Each row is one of 10 crystals of space group P-6m2, and the columns give its elastic constant C44, volume per atom and maximum zone-centre phonon frequency without LO shift as calculated with PET-OMat-S using UPET 0.3.1.

```
crystal,C44 (GPa),volume per atom (Å³),"max. phonon at Γ, no LO shift (cm⁻¹)"
AgPd2Sn,47,19.974,184
Pd2Pt2SiGe,31,14.987,265
Ru4SiGe,24,13.797,304
Co2Pt2SiGe,37,13.450,323
Ti6SeS5,151,15.167,374
TaNb4P5,178,16.153,400
Ni7Si4,46,11.486,426
TiMo2N3,158,9.981,571
ScVAlC,73,14.396,581
WMo2C3,223,10.459,711
```

Where the elastic constant C44 is higher, the maximum zone-centre phonon frequency without LO shift is usually higher too. ScVAlC and TaNb4P5 break the rule: TaNb4P5 has a higher elastic constant C44 (178 GPa against 73 GPa) and still a lower maximum zone-centre phonon frequency without LO shift (400 cm⁻¹ against 581 cm⁻¹).